# Table of change in volume per atom, substitution energy and distance to the site's neighbours for point defects in crystals that contain lead

Below are the change in volume per atom, substitution energy and distance to the site's neighbours for 6 point defects in crystals that contain lead. All values were calculated with PBE+D3(BJ) using VASP.

\begin{tabular}{lrrrrr}
\hline
crystal & crystal structure & defect & change in volume (\%) & substitution energy (eV) & mean distance to neighbours (Å) \\
\hline
CdPbTe2 & R3m & Zn-doped, cell of 28 atoms & -1.3 & -0.17 & 2.66 \\
PbI2 & CdI2 type & Bi-doped, −0.75\% biaxial strain in the (0001) plane, cell of 27 atoms & -0.7 & 1.86 & 3.17 \\
SnPb2I6 & P3m1 & Al-doped, cell of 36 atoms & -1.7 & 1.23 & 2.97 \\
Pb2Se2C & I-4m2 & P-doped, cell of 25 atoms & 3.0 & -2.41 & 2.71 \\
TiPb2S6 & P-3m1 & Al-doped, cell of 36 atoms & -3.8 & -2.14 & 2.44 \\
SnPb2I4Br2 & P3m1 & Cl-doped, cell of 36 atoms & -0.5 & -0.16 & 2.93 \\
\hline
\end{tabular}

Bi-doped PbI2 has the highest substitution energy in the table, 1.86 eV, and P-doped Pb2Se2C the lowest, -2.41 eV. A larger distance to the site's neighbours mostly goes with a higher substitution energy in this table. Compare P-doped Pb2Se2C with Zn-doped CdPbTe2. The distance to the site's neighbours of P-doped Pb2Se2C is larger (2.71 Å against 2.66 Å), while its substitution energy is lower (-2.41 eV against -0.17 eV). Each defect is neutral, and its energy is counted for atoms exchanged with the pure elements.